# Computed minimum direct gap, shear modulus, elastic constant C44 and longitudinal speed of sound of crystals that contain antimony

The table lists minimum direct gap, shear modulus, elastic constant C44 and longitudinal speed of sound for 7 crystals that contain antimony. We compute every value with r2SCAN, running the unnamed code.

```
crystal             minimum direct gap (eV)  shear modulus (GPa)  C44 (GPa)  longitudinal speed of sound (km/s)
ScSbO4 (I-4)                          4.361                 5.37          2                                 2.5
Cs2InSbBr6 (Fm-3m)                    0.260                 8.00          4                                 2.6
Ga2SbAs (P-4m2)                       0.259                39.74         49                                 4.6
IrSb3 (Im-3)                          0.358                68.89         61                                 4.7
AlSb (zinc blende)                    2.033                32.48         41                                 4.9
Al3Ga3SbAs5 (P3m1)                    0.315                43.69         39                                 5.3
GaPb2SbO6 (P4/mmm)                    1.481                95.69         92                                 5.7
```

In this table, minimum direct gap and shear modulus don't track each other in any clear way. Of all these crystals, Ga2SbAs shows the smallest minimum direct gap at 0.259 eV, while ScSbO4 reaches 4.361 eV, the largest minimum direct gap here.